Computed formation energy, transverse speed of sound, Poisson's ratio and mean nearest-neighbour distance for crystals that contain yttrium

Here we have 13 crystals that contain yttrium. For each one, the formation energy, transverse speed of sound, Poisson's ratio and mean nearest-neighbour distance were calculated with PET-OMat-S in UPET.

```
crystal           formation energy (eV/atom)  transverse speed of sound (km/s)  Poisson's ratio  mean nearest-neighbour distance (Å)
YSc2N3 (Immm)                         -1.857                               5.3             0.19                                2.280
Y2Sc5InN8 (Pm)                        -1.603                               4.8             0.22                                2.282
Y2Sc3AlN6 (Cm)                        -1.672                               4.8             0.23                                2.171
Y2Sc2AlInN6 (Cm)                      -1.296                               4.4             0.22                                2.223
Y2Al3GaN6 (P1)                        -1.320                               4.1             0.30                                1.966
YAlGaN3 (Cc)                          -1.161                               3.8             0.30                                1.972
LaY3Al8 (C2/m)                        -0.530                               3.7             0.19                                2.942
Y2ScIn5N8 (Pm)                        -0.520                               3.5             0.26                                2.328
Y2AlInN4 (P-4m2)                      -0.992                               3.0             0.33                                2.136
Y2Pt2BiSb (R3m)                       -1.113                               2.2             0.29                                2.860
YPt4B (P6/mmm)                        -0.793                               2.1             0.34                                2.448
YCdGe (P6_3/mmc)                      -0.464                               2.1             0.31                                2.882
YMgInAu (F-43m)                       -0.576                               1.5             0.37                                3.074
```

- The formation energy and the transverse speed of sound tend to go opposite ways. A higher formation energy usually comes with a lower transverse speed of sound. There can be exceptions.
- LaY3Al8 and Y2Pt2BiSb break the pattern. The formation energy of LaY3Al8 is higher: -0.530 eV/atom against -1.113 eV/atom. But its transverse speed of sound is higher: 3.7 km/s against 2.2 km/s.
- Y2ScIn5N8 and YPt4B are another case. Compare the formation energy first: -0.520 eV/atom for Y2ScIn5N8 and -0.793 eV/atom for YPt4B. So Y2ScIn5N8 has the higher formation energy. Now the transverse speed of sound: 3.5 km/s for Y2ScIn5N8 and 2.1 km/s for YPt4B. So the transverse speed of sound of Y2ScIn5N8 is higher, which goes against the tendency.